Here we summarize PBE calculations in SIESTA of the net spin moments per atom for 6 crystals of space group F-43m that contain selenium. The crystal structures were relaxed beforehand with PBEsol. Unlike the other columns, the mean atomic mass is taken from the formula rather than calculated.

| crystal | net moment per atom (μB) | mean atomic mass (u) |
|---|---|---|
| AlMo4Se8 | 0.00 | 80.2 |
| MgSc4MnSe8 | 0.36 | 63.6 |
| MgCr4CdSe8 | 0.86 | 69.7 |
| GaMo4Se8 | 0.00 | 83.5 |
| InMo4Se8 | 0.00 | 87.0 |
| Al4FeHgSe8 | 0.29 | 71.2 |

In general, crystals with a higher mean atomic mass have a smaller net spin moment per atom, although the relation is only approximate. Compare MgCr4CdSe8 and MgSc4MnSe8. The mean atomic mass is higher for MgCr4CdSe8 (69.7 u against 63.6 u), but the net spin moment per atom of MgCr4CdSe8 is larger (0.86 μB against 0.36 μB), contrary to the trend. Crystals that contain molybdenum, 3 in this table, average 0.00 μB in net spin moment per atom, while the others average 0.50 μB.